This table holds electron affinity and band gap for 6 films that contain selenium. The values come from HSE06@PBE calculations in GPAW. Geometries were relaxed with PBE in a preceding step.

| crystal | crystal structure | film | electron affinity (eV) | band gap (eV) |
|---|---|---|---|---|
| GaInTeSe(100) | C2 | 12.7 Å | 4.15 | 1.258 |
| ZnCd2Se2S(010) | Cm | 6.3 Å | 3.88 | 2.527 |
| ZnCdSe2(11-20) | R3m | 6.3 Å | 3.85 | 2.454 |
| ZnSe(110) | zinc blende | 10.1 Å | 3.71 | 2.669 |
| Zn2TeSe(11-20) | R3m | 6.3 Å | 3.48 | 2.543 |
| Na2Se(110) | antifluorite | 19.4 Å | 2.52 | 2.755 |

The electron affinity tends to be smaller where the band gap is larger. ZnCd2Se2S(010) runs against this: its band gap is larger than that of ZnCdSe2(11-20) (2.527 eV against 2.454 eV), but its electron affinity is larger (3.88 eV against 3.85 eV). The largest electron affinity belongs to GaInTeSe(100), the smallest to Na2Se(110).